**Results for crystals of two elements: density, Fermi velocity and mean nearest-neighbour distance**

For 17 crystals of two elements, the density, Fermi velocity and mean nearest-neighbour distance were calculated with LDA, using GPAW, and the results are collected in the table. The mean atomic mass in the table is not a calculated result but follows directly from the formula. The densities here are likely to be slightly too high, since LDA usually gives volumes slightly smaller than measured.

```
crystal    structure  mean atomic mass (u)  density (g/cm³)  mean Fermi velocity (×10⁵ m/s)  mean nearest-neighbour distance (Å)
Ca3Ga          Fm-3m                 47.49            2.864                             3.6                                 3.29
BaSi2         P6/mmm                 64.50            4.505                             5.7                                 2.71
CuI2          P4/mmm                105.78            4.878                             6.4                                 2.55
VB              Cmcm                 30.88            5.915                             4.1                                 1.98
NiS        NiAs type                 45.38            6.076                             3.7                                 2.32
CuF        rock salt                 41.27            6.415                             1.7                                 2.20
CoN      zinc blende                 36.47            6.668                             5.1                                 1.81
LaAg       CsCl type                123.39            8.030                             4.9                                 3.21
NbCu       CsCl type                 78.23            9.082                             4.3                                 2.65
MnNi3     Cu3Au type                 57.75            9.292                             2.2                                 2.44
RhSn       NiAs type                110.81           10.033                             7.8                                 2.64
TiRh3     Cu3Au type                 89.15           11.000                             4.2                                 2.67
LaHg2         P6/mmm                180.03           12.200                             5.7                                 3.02
AgAu         WC type                152.42           15.362                            12.3                                 2.85
W3Mo           Fm-3m                161.87           17.605                             5.2                                 2.71
Au3Pt     Cu3Au type                196.50           20.001                             6.9                                 2.85
Re2W          I4/mmm                185.42           20.919                             6.7                                 2.66
```

The highest density in this set belongs to Re2W (20.919 g/cm³) and the lowest to Ca3Ga (2.864 g/cm³). Crystals with a higher density tend to have a higher mean atomic mass as well. Compare CoN with BaSi2: although CoN has the higher density, 6.668 g/cm³ as opposed to 4.505 g/cm³, its mean atomic mass (36.47 u) is lower than that of BaSi2 (64.50 u). Density is the mean atomic mass divided by the volume per atom. For BaSi2 the heavier atoms are outweighed by the larger volume, 23.8 Å³ compared with 9.1 Å³ for CoN, so BaSi2 ends up less dense.